### Calculated Fermi velocity and density for crystals that contain tungsten

This page collects the calculated Fermi velocity and density of 13 crystals that contain tungsten, obtained with LDA in SIESTA.

| crystal | mean Fermi velocity (×10⁵ m/s) | density (g/cm³) |
|---|---|---|
| HfWSi (P3m1) | 3.9 | 12.726 |
| NbW (CsCl type) | 9.0 | 14.167 |
| WMoN (R3m) | 4.2 | 13.881 |
| VW (Cmmm) | 5.3 | 13.845 |
| CoWSi2 (P4/mmm) | 4.5 | 10.231 |
| HfW2N (Cmmm) | 3.7 | 16.557 |
| V3W (Fm-3m) | 4.6 | 10.471 |
| Ta3W (Fm-3m) | 6.7 | 18.129 |
| Ru3W (Pmmm) | 4.3 | 14.669 |
| WN (rock salt) | 8.4 | 16.548 |
| W2N (R-3m) | 4.2 | 17.977 |
| WMo (Cmmm) | 7.9 | 15.158 |
| V3W (P4/mmm) | 4.1 | 10.455 |

The Fermi velocity says little about the density in this set of crystals. Of the crystals, 3 contain vanadium. Their mean density is 11.590 g/cm³, against 15.004 g/cm³ for the others.

Measured volumes are usually slightly larger than those from LDA, so its densities are slightly high.